**Calculated densities of crystals of space group P-43m**

Using the unnamed code at the PBE level, I obtained the densities for 10 crystals of space group P-43m, as tabulated below. The column of mean atomic masses reflects only the composition given by each formula, not the calculations.

| crystal | density (g/cm³) | mean atomic mass (u) |
|---|---|---|
| CdHg3Se4 | 7.025 | 128.76 |
| TaSiO4 | 6.393 | 45.51 |
| SiSn7 | 5.181 | 107.38 |
| B3As4 | 5.054 | 47.45 |
| MgCd3Se4 | 4.854 | 84.68 |
| Y3AlN4 | 4.478 | 43.72 |
| Si4Se3 | 4.151 | 49.89 |
| ScAl3N4 | 3.241 | 22.74 |
| Be3NiS4 | 2.957 | 26.75 |
| Si7Ge | 2.686 | 33.65 |

The density ranges from 2.686 g/cm³ for Si7Ge to 7.025 g/cm³ for CdHg3Se4. Crystals with a higher density tend to have a higher mean atomic mass as well.

Compare TaSiO4 and MgCd3Se4. The density of TaSiO4 is higher (6.393 g/cm³ against 4.854 g/cm³), but its mean atomic mass is lower (45.51 u against 84.68 u), contrary to the tendency. Although the atoms of MgCd3Se4 are heavier, it is the less dense of the two, because they take up more room: 28.97 Å³ per atom against 11.82 Å³ for TaSiO4. Since density is the mean atomic mass divided by the volume per atom, this larger volume fully accounts for the result. I find another exception in ScAl3N4 and Si7Ge. With 3.241 g/cm³ against 2.686 g/cm³, ScAl3N4 has the higher density, but its mean atomic mass is lower than that of Si7Ge, at 22.74 u compared with 33.65 u. Density is the mean atomic mass divided by the volume per atom. Thus Si7Ge, with a volume per atom of 20.80 Å³ against 11.65 Å³ for ScAl3N4, ends up less dense although its atoms are heavier.